Crystals that contain zirconium: calculated volume per atom and formation energy

The table below lists 8 crystals that contain zirconium together with their volume per atom and formation energy, all of which were calculated with PBEsol in VASP.

```
crystal             volume per atom (Å³)  formation energy (eV/atom)
ZrTa6C7 (C2/m)                      11.2                       -0.72
Zr3AlC2 (P6_3/mmc)                  15.6                       -0.81
ZrHfC2 (C2/m)                       12.5                       -0.98
Zr4Se3S5 (Cm)                       23.6                       -1.48
ZrHfTaN3 (P-3m1)                    11.2                       -1.69
Zr2NbGeO8 (P-4m2)                   10.8                       -2.73
ZrNbO4 (Pmn2_1)                     12.2                       -3.02
Sr3ZrNb2O9 (P-3m1)                  13.3                       -3.09
```

Comparing the volume per atom with the formation energy across the table, we find no consistent pattern connecting them. The volume per atom ranges from 10.8 Å³ for Zr2NbGeO8 up to 23.6 Å³ for Zr4Se3S5, so these two crystals mark the smallest and the largest volume per atom in the table.